Point defects in crystals that contain calcium compared by defect formation energy and maximum gap near the Fermi level

Each row is one of 11 point defects in crystals that contain calcium. The columns give defect formation energy and maximum gap near the Fermi level. Every value was calculated with PBEsol, using GPAW 26.7.0.

```
crystal	crystal structure	defect	defect formation energy (eV)	max. gap near the Fermi level (eV)
Ca6MnN5	P6_3/mcm	F interstitial, cell of 25 atoms	-4.2	0.7
Ca2GeO4	P2_1/c	O vacancy (site 4 of 4), cell of 27 atoms	3.5	3.0
CaSe	rock salt	Ca vacancy, cell of 31 atoms	2.6	2.0
Ca2ZnN2	I4/mmm	N vacancy, cell of 24 atoms	1.6	0.8
CaH2	Pnma	He interstitial, cell of 25 atoms	1.4	2.7
Sr4CaCl10	Immm	Ca-on-Sr antisite (site 2 of 2), cell of 30 atoms	0.5	5.1
CsCaH3	cubic perovskite	Ca vacancy, cell of 39 atoms	7.0	2.6
CsCaI2Br	Pmmm	I-on-Br antisite, cell of 30 atoms	0.7	3.5
BaCaW2O8	I-4	O vacancy (site 1 of 2), cell of 23 atoms	5.5	2.5
Ca2IN	R-3m	Ca vacancy, cell of 27 atoms	5.1	2.3
CaGa2S4	Cccm	Ga-on-Ca antisite, cell of 28 atoms	4.9	1.9
```

The maximum gap near the Fermi level and the defect formation energy show no clear relation in this table. At the top of the defect formation energy range is the Ca vacancy in CsCaH3, with 7.0 eV. At the bottom is the F interstitial in Ca6MnN5, with -4.2 eV.